## Table of longitudinal speed of sound and elastic constant C13 for crystals of space group I-4m2

Listed below are 14 crystals of space group I-4m2. For each, the longitudinal speed of sound and elastic constant C13 were obtained by calculation with LDA in CP2K.

```json
[
  {"crystal": "ScBSe3", "longitudinal speed of sound (km/s)": 5.48, "C13 (GPa)": 36},
  {"crystal": "GaIn2Bi2P", "longitudinal speed of sound (km/s)": 3.43, "C13 (GPa)": 39},
  {"crystal": "In3As2P", "longitudinal speed of sound (km/s)": 4.33, "C13 (GPa)": 50},
  {"crystal": "Al2InSbP2", "longitudinal speed of sound (km/s)": 5.47, "C13 (GPa)": 53},
  {"crystal": "AlGa2As3", "longitudinal speed of sound (km/s)": 5.24, "C13 (GPa)": 53},
  {"crystal": "Al2InAs2P", "longitudinal speed of sound (km/s)": 5.46, "C13 (GPa)": 56},
  {"crystal": "AlIn2AsP2", "longitudinal speed of sound (km/s)": 5.13, "C13 (GPa)": 56},
  {"crystal": "Al2InAsP2", "longitudinal speed of sound (km/s)": 5.92, "C13 (GPa)": 59},
  {"crystal": "Al2TlP3", "longitudinal speed of sound (km/s)": 5.47, "C13 (GPa)": 60},
  {"crystal": "Zn2CdSeS2", "longitudinal speed of sound (km/s)": 4.71, "C13 (GPa)": 63},
  {"crystal": "Al2BAs2P", "longitudinal speed of sound (km/s)": 6.82, "C13 (GPa)": 65},
  {"crystal": "AlB2AsP2", "longitudinal speed of sound (km/s)": 8.48, "C13 (GPa)": 73},
  {"crystal": "Al3P2N", "longitudinal speed of sound (km/s)": 8.38, "C13 (GPa)": 85},
  {"crystal": "B3PN2", "longitudinal speed of sound (km/s)": 13.68, "C13 (GPa)": 141}
]
```

The elastic constant C13 ranges from 36 GPa for ScBSe3 to 141 GPa for B3PN2. The elastic constant C13 and the longitudinal speed of sound tend to rise together across the table. A counterexample is provided by Zn2CdSeS2 and ScBSe3. The elastic constant C13 is 63 GPa for Zn2CdSeS2 and 36 GPa for ScBSe3, so that of Zn2CdSeS2 is higher. The longitudinal speed of sound is 4.71 km/s for Zn2CdSeS2 and 5.48 km/s for ScBSe3, so that of Zn2CdSeS2 is lower.